Table of computed defect formation energy, maximum shift of a host atom and outward shift of the neighbours for point defects in crystals that contain magnesium

Below we give the defect formation energy, maximum shift of a host atom and outward shift of the neighbours for 10 point defects in crystals that contain magnesium, as calculated with MACE-MPA-0 in MACE 0.3.16.

```
crystal    crystal structure                                               defect  defect formation energy (eV)  max. shift of a host atom (Å)  mean outward shift of neighbours (Å)
MgTaNbO6             P-42_1m                  Ta-on-Mg antisite, cell of 36 atoms                           0.9                          0.156                                -0.113
MgRuSn4               I4/mcm                  Ru-on-Mg antisite, cell of 24 atoms                           0.6                          0.166                                -0.073
Mg2TeS                  P3m1                          S vacancy, cell of 35 atoms                           4.3                          0.627                                -0.117
MgCdSeS                 Pmm2     S-on-Se antisite (site 1 of 3), cell of 24 atoms                          -0.3                          0.097                                -0.093
Mg4ZnO5                 C2/m  O vacancy (next to 5 Mg and 1 Zn), cell of 29 atoms                           6.7                          0.459                                -0.024
MgZnGe2O6                 R3                  Ge-on-Zn antisite, cell of 40 atoms                           1.8                          0.064                                 0.043
MgAu               CsCl type                         Mg vacancy, cell of 31 atoms                           0.5                          0.053                                -0.008
MgSO4                   Cmcm            O vacancy (3-fold site), cell of 35 atoms                           3.6                          0.281                                -0.111
MgZn4SeS4                R3m           Zn vacancy (site 4 of 4), cell of 29 atoms                           3.8                          0.073                                 0.040
Mg2Sc               P6_3/mmc                         Sc vacancy, cell of 23 atoms                           1.6                          0.046                                -0.022
```

The maximum shift of a host atom and the outward shift of the neighbours run in opposite directions: where the maximum shift of a host atom is larger, the outward shift of the neighbours is usually smaller. The O vacancy in Mg4ZnO5 and the Ta-on-Mg antisite in MgTaNbO6 illustrate a departure: the maximum shift of a host atom is 0.459 Å for the O vacancy in Mg4ZnO5 and 0.156 Å for the Ta-on-Mg antisite in MgTaNbO6, but the outward shift of the neighbours of the O vacancy in Mg4ZnO5 (-0.024 Å) is larger than that of the Ta-on-Mg antisite in MgTaNbO6 (-0.113 Å). We find a further counterexample in the Ge-on-Zn antisite in MgZnGe2O6 and the Sc vacancy in Mg2Sc. With 0.064 Å, the Ge-on-Zn antisite in MgZnGe2O6 has the larger maximum shift of a host atom, while the Sc vacancy in Mg2Sc reaches 0.046 Å. The outward shift of the neighbours of the Ge-on-Zn antisite in MgZnGe2O6, however, is larger, at 0.043 Å compared with -0.022 Å for the Sc vacancy in Mg2Sc. We treat the defects as neutral and take the pure elements as the source and sink of the exchanged atoms.